The values of maximum shift of a host atom, defect formation energy and outward shift of the neighbours below were calculated, not measured. They cover 16 point defects in crystals that contain titanium and were obtained with PET-OMat-S in UPET.

```
crystal     crystal structure                                                                                 defect  max. shift of a host atom (Å)  defect formation energy (eV)  mean outward shift of neighbours (Å)
Ti4Al3Ga                 Cmmm                             Al vacancy (next to 3 Al, 1 Ga and 8 Ti), cell of 31 atoms                           0.03                         2.483                                 -0.01
Ti2TaNbSi8                 Cm                                                    Nb-on-Ti antisite, cell of 24 atoms                           0.04                         0.460                                  0.03
Ti5Ni4P4                 I4/m                                            Ti vacancy (11-fold site), cell of 25 atoms                           0.04                         3.212                                 -0.01
HfTiC2                   R-3m                                                    Hf-on-Ti antisite, cell of 28 atoms                           0.04                        -0.202                                  0.04
HfTi2N3                I4/mmm                                                    Hf-on-Ti antisite, cell of 30 atoms                           0.06                        -0.029                                  0.02
TiTaNbC3                 P3m1                                                           Ta vacancy, cell of 23 atoms                           0.07                         5.209                                  0.05
TiNbAl12W2               Pmmm                                      Ti-on-Al antisite (site 4 of 6), cell of 32 atoms                           0.07                         0.282                                 -0.01
HfTiN                    Cmmm                                    N vacancy (next to 2 Hf and 4 Ti), cell of 23 atoms                           0.08                         4.185                                  0.04
ZrTiN2                 P4/mmm                                    N vacancy (next to 2 Ti and 4 Zr), cell of 31 atoms                           0.11                         3.279                                  0.06
KLaTi2O6               P4/mmm                                                           La vacancy, cell of 39 atoms                           0.12                        12.127                                  0.09
Ti5SnN6                  C2/m                                      Sn-on-Ti antisite (site 2 of 3), cell of 24 atoms                           0.14                         6.524                                  0.01
TiTaCN                    R3m                                                           Ta vacancy, cell of 27 atoms                           0.15                         2.862                                  0.04
TiCrC2                   R-3m                                                    Cr-on-Ti antisite, cell of 28 atoms                           0.15                         2.080                                 -0.04
Ti3NbSi4                 Pmmm                                      Si-on-Ti antisite (site 2 of 3), cell of 32 atoms                           0.29                         1.462                                  0.04
Ti8Si7Ge                 C2/m                                             Ti vacancy (site 1 of 3), cell of 31 atoms                           0.37                         1.617                                 -0.06
BaTiTe2H2                Pmm2  Te vacancy (10-fold site), +0.75% biaxial strain in the (100) plane, cell of 23 atoms                           0.91                         1.307                                 -0.18
```

The Te vacancy in BaTiTe2H2 has the largest maximum shift of a host atom in the table, at 0.91 Å. The Al vacancy in Ti4Al3Ga has the smallest, at 0.03 Å. No clear pattern links the maximum shift of a host atom to the outward shift of the neighbours in this set.

All defects are treated as neutral. The energies refer to exchange of atoms with the pure elements.